Films with (010) faces: density of states near the Fermi level, work function and surface energy

This report covers 8 films with (010) faces. Their density of states near the Fermi level, work function and surface energy were obtained from PBEsol calculations carried out with VASP.

\begin{tabular}{lrrrrr}
\hline
crystal & crystal structure & film & DOS within 0.2 eV of the Fermi level (states/eV per atom) & work function (eV) & surface energy (J/m²) \\
\hline
TaNbC2(010) & R-3m & 6.3 Å & 0.41 & 4.192 & 3.52 \\
Hf2V2CN3(010) & C2/m & 7.7 Å & 0.65 & 3.730 & 2.88 \\
Mn2AsP(010) & Pmc2\_1 & 11.8 Å & 0.63 & 3.749 & 2.22 \\
Ni2SiGe(010) & Pmc2\_1 & 16.9 Å & 0.42 & 4.470 & 2.22 \\
TiAl(010) & C2/m & 7.3 Å & 0.94 & 3.521 & 2.04 \\
TiIrO4(010) & P2\_1/c & 9.7 Å & 0.38 & 6.217 & 1.50 \\
LuZr(010) & Cm & 4.9 Å & 1.58 & 3.109 & 1.47 \\
Al3Cu2Ir(010) & Cmmm & 12.5 Å & 0.30 & 4.828 & 1.38 \\
\hline
\end{tabular}

In the work function column the two ends are TiIrO4(010) and LuZr(010): TiIrO4(010) has the largest work function with 6.217 eV, and LuZr(010) the smallest work function with 3.109 eV. If you compare two crystals from the table, the one with the higher density of states near the Fermi level usually has the smaller work function. The tendency does not hold for Ni2SiGe(010) and TaNbC2(010). The density of states near the Fermi level of Ni2SiGe(010) is higher, 0.42 states/eV per atom compared with 0.41 states/eV per atom, but its work function, 4.470 eV, is larger than that of TaNbC2(010), 4.192 eV.